### Table of entropy at 298 K, heat capacity at 300 K, maximum zone-centre phonon frequency without LO shift and elastic constant C13 for crystals that contain oxygen

For 12 crystals that contain oxygen we calculated entropy at 298 K, heat capacity at 300 K, maximum zone-centre phonon frequency without LO shift and elastic constant C13 with PET-OMAD-S, using UPET 0.3.1, and collected the results in the table.

| crystal | entropy at 298 K (J/(K·mol of atoms)) | isobaric heat capacity at 300 K (J/(K·mol of atoms)) | max. phonon at Γ, no LO shift (cm⁻¹) | C13 (GPa) |
|---|---|---|---|---|
| KLaO2 (R-3m) | 29 | 23.3 | 399.75 | 22.15 |
| CdO (P4_2/mnm) | 30 | 21.4 | 476.08 | 96.86 |
| MgZnO2 (P-4m2) | 19 | 19.4 | 530.17 | 114.05 |
| Ti2O3 (R-3c) | 18 | 20.0 | 533.01 | 184.81 |
| BaHgO2 (R-3m) | 35 | 22.0 | 635.13 | 42.17 |
| CdTiO3 (R-3) | 21 | 20.0 | 667.75 | 107.07 |
| MgZnGe2O6 (R3) | 16 | 18.5 | 677.98 | 88.97 |
| SnO2 (rutile) | 19 | 19.0 | 723.93 | 136.49 |
| BeO (wurtzite) | 7 | 13.3 | 862.07 | 82.49 |
| SrMoO4 (I4_1/a) | 23 | 19.5 | 871.57 | 44.05 |
| SrWO4 (I4_1/a) | 24 | 19.5 | 905.49 | 42.90 |
| SnSiO4 (I4_1/amd) | 16 | 17.2 | 977.33 | 142.59 |

There is a tendency for the maximum zone-centre phonon frequency without LO shift to be lower in crystals whose heat capacity at 300 K is higher. SrWO4 and MgZnGe2O6 go against this. The heat capacity at 300 K is 19.5 J/(K·mol of atoms) for SrWO4 and 18.5 J/(K·mol of atoms) for MgZnGe2O6, while the maximum zone-centre phonon frequency without LO shift is 905.49 cm⁻¹ for SrWO4 and 677.98 cm⁻¹ for MgZnGe2O6, so SrWO4 has the higher maximum zone-centre phonon frequency without LO shift despite its higher heat capacity at 300 K.

Another case that does not fit is CdTiO3 compared with MgZnO2. With 20.0 J/(K·mol of atoms), CdTiO3 has a higher heat capacity at 300 K than MgZnO2 with 19.4 J/(K·mol of atoms), and still the maximum zone-centre phonon frequency without LO shift of CdTiO3 (667.75 cm⁻¹) is higher than that of MgZnO2 (530.17 cm⁻¹). SnSiO4 tops the table in maximum zone-centre phonon frequency without LO shift with 977.33 cm⁻¹, while KLaO2 comes last with 399.75 cm⁻¹. A close match in heat capacity at 300 K does not mean a close maximum zone-centre phonon frequency without LO shift: MgZnO2 (19.4 J/(K·mol of atoms), 530.17 cm⁻¹) and SrMoO4 (19.5 J/(K·mol of atoms), 871.57 cm⁻¹) show this.